Results for crystals of the CdI2 type: density of states near the Fermi level and Fermi velocity

Listed below are 8 crystals of the CdI2 type with their density of states near the Fermi level and Fermi velocity, as obtained from LDA (VWN) calculations in FLEUR. These calculations were performed on structures that had already been relaxed at the r2SCAN+D3(BJ) level. Unlike the other columns, the mean atomic mass is determined by the composition alone and does not come from the calculations.

```
crystal  mean atomic mass (u)  DOS within 0.2 eV of the Fermi level (states/eV per atom)  mean Fermi velocity (×10⁵ m/s)
TiS2                       37                                                      0.184                           2.885
HfTe2                     145                                                      0.284                           4.283
TiSe2                      69                                                      0.345                           3.642
TiTe2                     101                                                      0.515                           3.978
TaS2                       82                                                      0.528                           5.058
IrTe2                     149                                                      0.590                           5.699
VS2                        38                                                      0.730                           3.139
CoO2                       30                                                      0.928                           1.586
```

When the crystals are ordered by mean atomic mass, the values of the density of states near the Fermi level show no clear trend.